# Crystals that contain silver and their mean nearest-neighbour distance and formation energy

This table collects calculated mean nearest-neighbour distance and formation energy for 9 crystals that contain silver, obtained with PBE+rVV10L as implemented in VASP.

```
crystal      structure  mean nearest-neighbour distance (Å)  formation energy (eV/atom)
BaAgBi        P6_3/mmc                                 3.15                       -0.67
Ba2Ag2BiAs       P-6m2                                 3.03                       -0.71
BaAgAs        P6_3/mmc                                 2.94                       -0.81
Ag3Au       Cu3Au type                                 2.91                       -0.04
NbAg         CsCl type                                 2.85                        0.53
Al4Ag           I4/mmm                                 2.84                       -0.02
NbAg              R-3m                                 2.84                        0.28
AgPt3       Cu3Au type                                 2.82                        0.03
NbAg              Cmmm                                 2.73                        0.25
```

At 0.53 eV/atom, the formation energy of NbAg (CsCl type) is the highest in the table, while BaAgAs has the lowest, -0.81 eV/atom. Across the table, mean nearest-neighbour distance and formation energy tend to move in opposite directions: where the mean nearest-neighbour distance is larger, the formation energy is mostly lower.

For NbAg (CsCl type) and AgPt3, the tendency is reversed. Although NbAg (CsCl type) has the larger mean nearest-neighbour distance (2.85 Å against 2.82 Å), its formation energy of 0.53 eV/atom is higher than that of AgPt3, 0.03 eV/atom. Although the mean nearest-neighbour distance of NbAg (CsCl type) (2.85 Å) is close to that of Al4Ag (2.84 Å), their formation energy differs clearly, at 0.53 eV/atom and -0.02 eV/atom.